The band gap and mean nearest-neighbour distance of crystals that contain aluminium

The table below lists the band gap and mean nearest-neighbour distance of 11 crystals that contain aluminium, all of which were calculated with optB88-vdW in SIESTA.

```
crystal     structure  band gap (eV)  mean nearest-neighbour distance (Å)
AlN       zinc blende           3.47                                1.911
GaAlN2           P3m1           2.75                                1.928
YAlO3            Pnma           5.62                                1.992
AlClO            Pmmn           5.45                                2.031
Sc3AlN4          Imm2           0.94                                2.060
AlGaInP3         P3m1           0.77                                2.433
AlIn4P5           R3m           0.70                                2.530
Al4Ni3Rh       P4/mmm           0.00                                2.533
AlCu6Ge          Pmm2           0.00                                2.593
AlPt3      Cu3Au type           0.00                                2.782
ScAl3      Cu3Au type           0.00                                2.920
```

There is a tendency in the table for a larger band gap to go together with a smaller mean nearest-neighbour distance, even if not every crystal fits it. One exception can be seen when comparing YAlO3 with AlN. Although YAlO3 has the larger band gap (5.62 eV against 3.47 eV), its mean nearest-neighbour distance of 1.992 Å is larger than that of AlN, which is 1.911 Å. At 2.920 Å, the mean nearest-neighbour distance of ScAl3 is the largest in the table, whereas AlN has the smallest mean nearest-neighbour distance, with 1.911 Å.